### Density of states near the Fermi level, outward shift of the neighbours and maximum shift of a host atom of germanium vacancies in crystals that contain germanium, calculated values

Using PBEsol in GPAW, we calculated the density of states near the Fermi level, outward shift of the neighbours and maximum shift of a host atom of 15 germanium vacancies in crystals that contain germanium, which the table below summarizes.

| crystal | crystal structure | defect | DOS within 0.4 eV of the Fermi level (states/eV per atom) | mean outward shift of neighbours (Å) | max. shift of a host atom (Å) |
|---|---|---|---|---|---|
| Si3Ge4Pb | P-4m2 | Ge vacancy (next to 4 Si), cell of 31 atoms | 0.21 | −0.637 | 2.3 |
| SiGeSn | P3m1 | Ge vacancy (next to 3 Si and 1 Sn), cell of 23 atoms | 0.29 | −0.544 | 2.3 |
| SiGe5Sn2 | R3m | Ge vacancy (site 1 of 5), cell of 31 atoms | 0.24 | −0.547 | 1.9 |
| Ge5Sn3 | R3m | Ge vacancy (site 4 of 5), cell of 31 atoms | 0.23 | −0.511 | 1.9 |
| Ge5Sn | P3m1 | Ge vacancy (site 3 of 5), cell of 23 atoms | 0.25 | −0.465 | 1.1 |
| Ge3Pb | P-4m2 | Ge vacancy (next to 2 Ge and 2 Pb), cell of 31 atoms | 0.31 | −0.428 | 0.6 |
| SiGe2C | P-4m2 | Ge vacancy, cell of 31 atoms | 0.20 | −0.153 | 0.6 |
| Ge2Sn3C | P3m1 | Ge vacancy (site 2 of 2), cell of 23 atoms | 0.31 | −0.441 | 0.5 |
| HfGe2 | Cmcm | Ge vacancy (6-fold site), cell of 29 atoms | 0.27 | −0.093 | 0.4 |
| WGe2 | I4/mmm | Ge vacancy, cell of 26 atoms | 0.37 | −0.035 | 0.3 |
| TaGe2 | P6_222 | Ge vacancy, cell of 26 atoms | 0.33 | −0.055 | 0.2 |
| WMoSi2Ge2 | P4mm | Ge vacancy (next to 1 Mo, 5 Si and 4 W), cell of 23 atoms | 0.37 | −0.059 | 0.2 |
| W2Si3Ge | Amm2 | Ge vacancy, cell of 35 atoms | 0.30 | −0.058 | 0.2 |
| TiSiGe | Fdd2 | Ge vacancy, cell of 35 atoms | 0.47 | −0.049 | 0.1 |
| Ti4Si3Ge | Fmmm | Ge vacancy, cell of 31 atoms | 0.69 | −0.050 | 0.1 |

The density of states near the Fermi level mostly decreases as the maximum shift of a host atom increases. Compared with the Ge vacancy in SiGe2C, the Ge vacancy in SiGeSn has a larger maximum shift of a host atom (2.3 Å against 0.6 Å) but a higher density of states near the Fermi level (0.29 states/eV per atom against 0.20 states/eV per atom), contrary to the trend. Of the crystals in the table, the Ge vacancy in Ti4Si3Ge has the highest density of states near the Fermi level (0.69 states/eV per atom) and the Ge vacancy in SiGe2C the lowest density of states near the Fermi level (0.20 states/eV per atom).